**Elastic constant C13 and elastic constant C12 of crystals that contain lanthanum**

For 11 crystals that contain lanthanum I computed the elastic constant C13 and elastic constant C12 with SevenNet-l3i5+D3(BJ) in SevenNet 0.13.0, and the results are collected in the table below.

```
crystal	structure	C13 (GPa)	C12 (GPa)
LaLuAl2O6	P4/mmm	138	157.3
La2ScAlO6	P4/mmm	121	115.3
LaSc2AlO6	R3	98	131.8
LaScTaNbO8	I-4	86	192.0
LaScTa2O8	I-4	85	180.9
La2YScO6	R3	75	125.8
LaYNb2O8	I-4	74	116.6
La5AlO9	R3	71	98.7
LaTaPb2O6	R-3	67	98.3
LaH2F	P6/mmm	35	63.4
LaBiTe2O	P4/nmm	34	56.6
```

Crystals with a higher elastic constant C12 tend to have a higher elastic constant C13 as well, though the trend is not strict. The trend breaks for LaScTa2O8 relative to La2ScAlO6, where a higher elastic constant C12 (180.9 GPa rather than 115.3 GPa) comes with an elastic constant C13 that is lower, namely 85 GPa rather than 121 GPa.